# Computed band gap, ionisation energy and electron affinity for a set of films that contain bromine

The table lists the band gap, ionisation energy and electron affinity of 12 films that contain bromine, all calculated with PBE in GPAW. The geometries are those obtained by relaxing each crystal with PBEsol.

| crystal | crystal structure | film | band gap (eV) | ionisation energy (eV) | electron affinity (eV) |
|---|---|---|---|---|---|
| Li2BrCl(11-20) | P3m1 | 8.0 Å | 5.4 | 7.2 | 1.86 |
| NaBr(110) | rock salt | 16.7 Å | 3.7 | 6.0 | 2.24 |
| KTlBr2(11-20) | P-3m1 | 6.8 Å | 2.9 | 5.3 | 2.40 |
| SrCaPBr(110) | – | 9 Å, Ca at the surface | 0.6 | 3.3 | 2.67 |
| RbTiPBr2(11-20) | P-6m2 | 4.2 Å | 0.6 | 3.3 | 2.68 |
| LiCuBr2(100) | Pmn2_1 | 6.0 Å | 2.4 | 5.2 | 2.85 |
| CdBiBrO2(010) | P2_1/m | 4.2 Å | 3.1 | 6.6 | 3.49 |
| Ag2IBr(11-20) | R3m | 6.7 Å | 2.0 | 5.7 | 3.76 |
| LiAg2BrCl2(11-20) | P3m1 | 7.7 Å | 2.2 | 6.2 | 3.95 |
| CsBrF6(11-20) | R-3 | 11.9 Å | 3.9 | 8.2 | 4.32 |
| Cs2TiBr2Cl4(110) | Imm2 | 18.0 Å | 1.7 | 6.1 | 4.33 |
| Cs2TiBr3Cl3(11-20) | R3m | 14.8 Å | 1.7 | 6.5 | 4.73 |

In general, the band gap is larger where the ionisation energy is higher, though not in every case. The tendency does not hold for Cs2TiBr3Cl3(11-20) and KTlBr2(11-20). The ionisation energy of Cs2TiBr3Cl3(11-20) is higher (6.5 eV against 5.3 eV), but its band gap is smaller (1.7 eV against 2.9 eV). Another exception: Cs2TiBr2Cl4(110) has a higher ionisation energy than LiCuBr2(100) (6.1 eV against 5.2 eV), yet its band gap is smaller, 1.7 eV compared with 2.4 eV. For the band gap, the mean is 1.3 eV over the 3 crystals that contain titanium and 2.9 eV over all others.